# Results for crystals that contain gallium: Debye temperature and minimum optical phonon frequency

The table lists Debye temperature and minimum optical phonon frequency for 12 crystals that contain gallium, calculated with PET-OMAD-S in UPET.

| crystal | structure | elastic Debye temperature (K) | min. optical phonon at Γ (cm⁻¹) |
|---|---|---|---|
| Sc5GaN6 | P-6m2 | 604.7 | 126 |
| Ga2O3 | R-3c | 593.1 | 146 |
| AlGa2In3N6 | Cm | 488.7 | 83 |
| AlGa3SbP3 | R3m | 360.6 | 76 |
| GaAl3As4 | P-43m | 350.0 | 77 |
| GaSbP6 | R3m | 349.8 | 86 |
| GaCdPd10As2 | Pmmm | 314.7 | 75 |
| Ga3Sb2P | Imm2 | 278.0 | 56 |
| NaGaS2 | I-42d | 259.2 | 83 |
| GaIn4As5 | I-4m2 | 237.6 | 42 |
| GaPt6As | P4/mmm | 228.7 | −62 |
| Ga2TeS | R-3m | 213.2 | 79 |

In general, where the minimum optical phonon frequency is higher, the Debye temperature is higher too. Compare Ga2TeS (minimum optical phonon frequency 79 cm⁻¹, Debye temperature 213.2 K) with Ga3Sb2P (minimum optical phonon frequency 56 cm⁻¹, Debye temperature 278.0 K). Here the crystal with the higher minimum optical phonon frequency has the lower Debye temperature. NaGaS2 and AlGa3SbP3 also run counter to the tendency. Of the two, NaGaS2 has the higher minimum optical phonon frequency (83 cm⁻¹ versus 76 cm⁻¹), while its Debye temperature is lower (259.2 K versus 360.6 K). Splitting the table into the 4 crystals that contain arsenic and the remainder gives mean minimum optical phonon frequencies of 33 cm⁻¹ and 92 cm⁻¹, respectively. Of all entries, Ga2O3 has the highest minimum optical phonon frequency, 146 cm⁻¹, and GaPt6As the lowest, −62 cm⁻¹. In the table below, imaginary phonon frequencies are listed as negative values. A structure with such modes is not dynamically stable as given.